# Computed Young's modulus and net spin moment per atom: crystals of three elements

For 9 crystals of three elements, Young's modulus and net spin moment per atom were calculated with PBEsol, using the unnamed code.

```
crystal   structure  Young's modulus (GPa)  net moment per atom (μB)
VMnB2          Amm2                  483.6                       0.3
ZrCr2N3      I4/mmm                  383.2                       0.9
Lu2Mn2O7      Fd-3m                  299.5                       0.5
FeSiGe       I4/mmm                  267.1                       0.0
CoNiPd         P3m1                  252.5                       0.9
Ca3VO4        Pm-3m                  216.5                       0.0
Ti3VO8           Cm                  172.9                       0.1
TiVO4         I-4m2                  127.9                       0.2
CrReO4        P-43m                   40.7                       0.8
```

The net spin moment per atom does not follow the Young's modulus in any clear way here. The 4 crystals that contain vanadium have a mean net spin moment per atom of 0.1 μB, the others one of 0.6 μB.